**Work function and surface energy for a set of films with (110) faces that contain gold**

The table covers 6 films with (110) faces that contain gold. Each row gives work function and surface energy as calculated with PBE, using VASP 6.6.1.

```json
[
  {"crystal": "In2Au(110)", "crystal structure": "antifluorite", "film": "4.7 Å", "work function (eV)": 4.1, "surface energy (J/m²)": 0.50},
  {"crystal": "MgAu(110)", "crystal structure": "CsCl type", "film": "14.0 Å", "work function (eV)": 4.1, "surface energy (J/m²)": 0.81},
  {"crystal": "Ga2Au(110)", "crystal structure": "antifluorite", "film": "4.4 Å", "work function (eV)": 4.3, "surface energy (J/m²)": 0.64},
  {"crystal": "ScAuGe(110)", "crystal structure": "half-Heusler", "film": "6.7 Å", "work function (eV)": 4.4, "surface energy (J/m²)": 1.33},
  {"crystal": "MnCo2Au(110)", "crystal structure": "Pmm2", "film": "4.3 Å", "work function (eV)": 4.6, "surface energy (J/m²)": 1.45},
  {"crystal": "AuPt(110)", "crystal structure": "P4/mmm", "film": "8.0 Å", "work function (eV)": 5.5, "surface energy (J/m²)": 1.30}
]
```

The surface energy is highest for MnCo2Au(110), at 1.45 J/m², and lowest for In2Au(110), at 0.50 J/m². The surface energy and the work function mostly go together. A higher surface energy usually comes with a larger work function. Against this tendency, MgAu(110) has a higher surface energy than Ga2Au(110) (0.81 J/m² against 0.64 J/m²) and yet a smaller work function (4.1 eV against 4.3 eV).